### Table of point defects in crystals that contain nitrogen with density of states near the Fermi level and distance to the site's neighbours

For 9 point defects in crystals that contain nitrogen I ran PBE calculations in VASP. The table gives the resulting density of states near the Fermi level and distance to the site's neighbours.

<table>
<tr><th>crystal</th><th>crystal structure</th><th>defect</th><th>DOS within 0.4 eV of the Fermi level (states/eV per atom)</th><th>mean distance to neighbours (Å)</th></tr>
<tr><td>V3CN2</td><td>P-3m1</td><td>O-doped, cell of 24 atoms</td><td>0.74</td><td>2.205</td></tr>
<tr><td>Zr8C3N5</td><td>Cmm2</td><td>6.25% Nb</td><td>0.28</td><td>2.288</td></tr>
<tr><td>HfMoN2</td><td>P-6m2</td><td>5.56% C</td><td>0.56</td><td>2.211</td></tr>
<tr><td>Zr4C3N</td><td>Pm-3m</td><td>O-doped, cell of 32 atoms</td><td>0.22</td><td>2.399</td></tr>
<tr><td>MoN</td><td>WC type</td><td>5.56% W</td><td>0.56</td><td>2.162</td></tr>
<tr><td>Zr2HfN3</td><td>P-3m1</td><td>8.33% Nb</td><td>0.28</td><td>2.259</td></tr>
<tr><td>CaN2</td><td>I4/mmm</td><td>C-doped, cell of 24 atoms</td><td>0.45</td><td>1.214</td></tr>
<tr><td>Ti2CrN3</td><td>P-3m1</td><td>12.5% W</td><td>0.42</td><td>2.148</td></tr>
<tr><td>Hf3N2</td><td>R-3m</td><td>Nb-doped, cell of 35 atoms</td><td>0.35</td><td>2.288</td></tr>
</table>

A higher density of states near the Fermi level tends to go with a smaller distance to the site's neighbours, though not in every case. Compare O-doped V3CN2 and C-doped CaN2. The density of states near the Fermi level of O-doped V3CN2 is higher (0.74 states/eV per atom against 0.45 states/eV per atom), but its distance to the site's neighbours, 2.205 Å, is larger than that of C-doped CaN2, 1.214 Å. O-doped Zr4C3N has the largest distance to the site's neighbours in the table, 2.399 Å. C-doped CaN2 has the smallest, 1.214 Å.